**Calculated densities of states near the Fermi level of crystals of four elements**

I ran TPSS calculations in VASP for 9 crystals of four elements, and the table gives the resulting densities of states near the Fermi level. The geometries used here come from an earlier relaxation with r2SCAN+rVV10. Unlike the other columns, the mean atomic mass is taken from the formula rather than from any calculation.

| crystal | structure | mean atomic mass (u) | DOS within 0.2 eV of the Fermi level (states/eV per atom) |
|---|---|---|---|
| PtMoTe2Se2 | Pm | 117 | 0.65 |
| PtReTe2Se2 | Pm | 132 | 0.51 |
| Cr2TeI2O | Pmm2 | 84 | 0.48 |
| Sn2Te2SeS | P3m1 | 101 | 0.43 |
| HfSi4Ge2C3 | R3m | 47 | 0.27 |
| CdCuPb2O4 | P4mm | 82 | 0.24 |
| Si4Ge2SnC3 | R3m | 41 | 0.19 |
| AlAgSb2Se5 | P3m1 | 86 | 0.18 |
| Si4Ge2PbC3 | R3m | 50 | 0.17 |

At the upper end of the density of states near the Fermi level values is PtMoTe2Se2 with 0.65 states/eV per atom. At the lower end is Si4Ge2PbC3 with 0.17 states/eV per atom. There is a general tendency for the mean atomic mass to be higher in crystals whose density of states near the Fermi level is higher, with some departures. One departure from the trend: HfSi4Ge2C3 has a higher density of states near the Fermi level than AlAgSb2Se5 (0.27 states/eV per atom versus 0.18 states/eV per atom), while its mean atomic mass is lower (47 u versus 86 u). Of the crystals listed, 4 contain tellurium. Their mean density of states near the Fermi level is 0.52 states/eV per atom, while the others have a mean of 0.21 states/eV per atom.